## Calculated minimum direct gaps of crystals of the CdI2 type

The table lists the minimum direct gaps of 6 crystals of the CdI2 type, calculated with r2SCAN in Quantum ESPRESSO. Prior to these calculations, the crystal structures were relaxed with PBE+D3(BJ). The mean atomic mass is not a calculated result but follows directly from the chemical formula.

| crystal | mean atomic mass (u) | minimum direct gap (eV) |
|---|---|---|
| HfS2 | 80.9 | 1.87 |
| PtO2 | 75.7 | 2.22 |
| MgBr2 | 61.4 | 5.09 |
| CdCl2 | 61.1 | 4.05 |
| ZrS2 | 51.8 | 1.76 |
| SiS2 | 30.7 | 2.29 |

Among the listed crystals, the minimum direct gap is largest for MgBr2 (5.09 eV) and smallest for ZrS2 (1.76 eV). Sorting the crystals by minimum direct gap does not produce any clear ordering in mean atomic mass. Grouping the table by whether the crystals contain sulfur gives a mean minimum direct gap of 1.97 eV for those 3 crystals and 3.79 eV for the others.